### Calculated substitution energy and change in volume per atom for indium-doped crystals

Calculated substitution energy and change in volume per atom for 11 indium-doped crystals (SevenNet-l3i5, SevenNet).

| crystal | crystal structure | defect | substitution energy (eV) | change in volume (%) |
|---|---|---|---|---|
| Cr2CuSe4 | spinel | In-doped, cell of 28 atoms | -0.5 | 4.3 |
| Ag2GeS3 | Cmc2_1 | In-doped, cell of 36 atoms | -0.1 | 1.3 |
| AuIrMo6 | Pm-3 | In-doped, cell of 32 atoms | 0.0 | 0.6 |
| ZnCdTe2 | R3m | In-doped, cell of 28 atoms | 0.2 | 1.6 |
| Nb3Al5 | Pmmm | In-doped, cell of 32 atoms | 0.7 | 1.0 |
| Hf2Al3Cu | R-3m | In-doped, cell of 24 atoms | 0.8 | 1.4 |
| TaMo3N4 | P-3m1 | In-doped, cell of 32 atoms | 2.3 | 1.3 |
| W3MoSi8 | Pmmm | In-doped, cell of 24 atoms | 2.8 | 3.0 |
| SiC | P6_3mc | In-doped, cell of 32 atoms | 3.6 | 3.3 |
| AlBN2 | P-4m2 | In-doped, cell of 32 atoms | 4.9 | 3.1 |
| ScAlO3 | R32 | In-doped, cell of 40 atoms | 5.0 | 0.6 |

In this table the substitution energy and the change in volume per atom show no clear relation.